Crystals that contain tantalum: volume per atom, bulk modulus and transverse speed of sound

The table below lists the volume per atom, bulk modulus and transverse speed of sound of 9 crystals that contain tantalum, as calculated with PET-OMat-S in UPET. The calculations do not establish that every crystal listed can be made. Some are hypothetical and exist only on paper.

```
crystal      structure  volume per atom (Å³)  bulk modulus (GPa)  transverse speed of sound (km/s)
Ta3NbN4           C2/m                 10.79              344.23                               3.7
TaWCN              P-6                 11.47              309.58                               3.2
Ta5Nb2WC6           Pm                 12.36              267.83                               2.9
TaMo3N2           C2/m                 12.48              270.34                               3.1
Ta4CN           P2_1/m                 13.73              247.95                               2.6
Ta2ReMoP4         P3m1                 15.10              210.48                               3.4
TaNb2P3           P2/m                 16.52              163.16                               2.9
TaNb3Mo2         P-3m1                 17.35              198.56                               1.7
TaNb3Bi2As2       Pmm2                 20.64              133.57                               2.5
```

Of the crystals listed, Ta3NbN4 has the highest bulk modulus, at 344.23 GPa, and TaNb3Bi2As2 the lowest, at 133.57 GPa. As a rule, the crystals with the larger volume per atom are those with the lower bulk modulus. An exception is found in TaMo3N2 and Ta5Nb2WC6: TaMo3N2 has the larger volume per atom of the two (12.48 Å³ against 12.36 Å³), yet its bulk modulus is higher than that of Ta5Nb2WC6 (270.34 GPa against 267.83 GPa). A mean bulk modulus of 293.02 GPa is found for the 4 crystals that contain nitrogen, compared with 194.72 GPa for the rest.